**Debye temperature and bulk modulus of crystals of space group Fmm2**

The rows hold 11 crystals of space group Fmm2. Their Debye temperature and bulk modulus are calculated values, obtained with PET-OMat-S in UPET 0.3.1.

\begin{tabular}{lrr}
\hline
crystal & elastic Debye temperature (K) & bulk modulus (GPa) \\
\hline
Mg6SbAs2P & 335 & 43 \\
HfTa3Si2 & 370 & 187 \\
Al2Ni3Cu2Rh & 400 & 166 \\
ZrTa3Si2 & 395 & 182 \\
Cs2Cu2IBr5 & 112 & 11 \\
TiTa3Si2 & 402 & 194 \\
Sr3Ca5In2Bi2 & 171 & 25 \\
La3Fe4Ru4B6 & 402 & 173 \\
Ta3NbSi2 & 398 & 211 \\
Al3InCu2 & 262 & 83 \\
Rb2Pt3Se2S2 & 91 & 19 \\
\hline
\end{tabular}

The bulk modulus ranges from 11 GPa for Cs2Cu2IBr5 to 211 GPa for Ta3NbSi2. Where the Debye temperature is higher, the bulk modulus is mostly higher too.

Al2Ni3Cu2Rh and HfTa3Si2 go against this. Al2Ni3Cu2Rh has the higher Debye temperature (400 K against 370 K) but the lower bulk modulus (166 GPa against 187 GPa). Down one group of the periodic table: TiTa3Si2 194 GPa, ZrTa3Si2 182 GPa, HfTa3Si2 187 GPa. The bulk modulus does not change in one direction throughout. Averaged over the 4 crystals that contain silicon, the bulk modulus is 194 GPa. Over all other crystals it is 74 GPa.